Calculated work function and density of states near the Fermi level of films with (11-20) faces

We calculated the work function and density of states near the Fermi level of 15 films with (11-20) faces using PBE as implemented in VASP, and the results are collected in the following table.

\begin{tabular}{lrrrr}
\hline
crystal & crystal structure & film & work function (eV) & DOS within 0.2 eV of the Fermi level (states/eV per atom) \\
\hline
BaNa9(11-20) & P-6m2 & 7.8 Å & 2.6 & 0.663 \\
ZrAl(11-20) & WC type & 7.7 Å & 3.1 & 0.795 \\
MgHf(11-20) & WC type & 7.6 Å & 3.5 & 1.063 \\
CaGa2GeTe(11-20) & P6\_3mc & 6.4 Å & 3.9 & 0.382 \\
TiTa2NbC4(11-20) & R3m & 4.7 Å & 4.0 & 0.641 \\
LiCuSn2(11-20) & P-3m1 & 8.5 Å & 4.0 & 0.395 \\
TaNbSi(11-20) & – & 8 Å, Si at the surface & 4.2 & 0.821 \\
RuMo(11-20) & WC type & 5.5 Å & 4.3 & 1.185 \\
CoCu(11-20) & R-3m & 5.0 Å & 4.4 & 1.070 \\
MgB2(11-20) & P6/mmm & 7.7 Å & 4.4 & 0.337 \\
TaSiC2(11-20) & R3m & 4.8 Å & 4.4 & 0.294 \\
Mg2Sb3(11-20) & P-3m1 & 7.2 Å & 4.5 & 0.455 \\
Ni2Pd(11-20) & P-3m1 & 4.0 Å & 4.6 & 1.675 \\
CoNiPt(11-20) & P3m1 & 6.6 Å & 4.7 & 1.211 \\
MnCuSe2(11-20) & R-3m & 3.7 Å & 5.3 & 0.336 \\
\hline
\end{tabular}

No systematic connection between the density of states near the Fermi level and the work function is apparent in these data. The density of states near the Fermi level ranges from 0.294 states/eV per atom for TaSiC2(11-20) to 1.675 states/eV per atom for Ni2Pd(11-20).